Calculated ionisation energy, minimum direct gap and electron affinity for films that contain zinc

Below are the ionisation energy, minimum direct gap and electron affinity of 7 films that contain zinc. None of these numbers are measured. They come from PBEsol calculations done in SIESTA. The atomic positions and cell shapes were taken from a prior HSE06 relaxation.

```
crystal            crystal structure    film  ionisation energy (eV)  minimum direct gap (eV)  electron affinity (eV)
MgZnSe2(110)                   I-42d   4.1 Å                    6.28                    3.104                   3.171
Zn3Hg2Se5(100)                  Imm2   8.2 Å                    5.68                    1.430                   4.254
LaZnPO(100)                   P4/nmm  12.0 Å                    3.75                    1.168                   2.583
TiZnO3(10-11)                    R-3   4.2 Å                    6.18                    3.267                   3.135
Zn4CdTeSe4(11-20)                R3m   8.2 Å                    5.56                    1.726                   3.831
ZnCN2(110)                     I-42d  12.4 Å                    6.04                    3.664                   2.642
SrZn2P2(11-20)                 P-3m1   6.1 Å                    3.82                    0.933                   2.891
```

ZnCN2(110) has the largest minimum direct gap, at 3.664 eV, while SrZn2P2(11-20) has the smallest, at 0.933 eV. The minimum direct gap and the ionisation energy broadly move together here. A larger minimum direct gap usually means a higher ionisation energy, though not in every case. ZnCN2(110) and MgZnSe2(110) are a case where the trend breaks. Although ZnCN2(110) has the larger minimum direct gap, at 3.664 eV versus 3.104 eV, its ionisation energy is lower, at 6.04 eV versus 6.28 eV.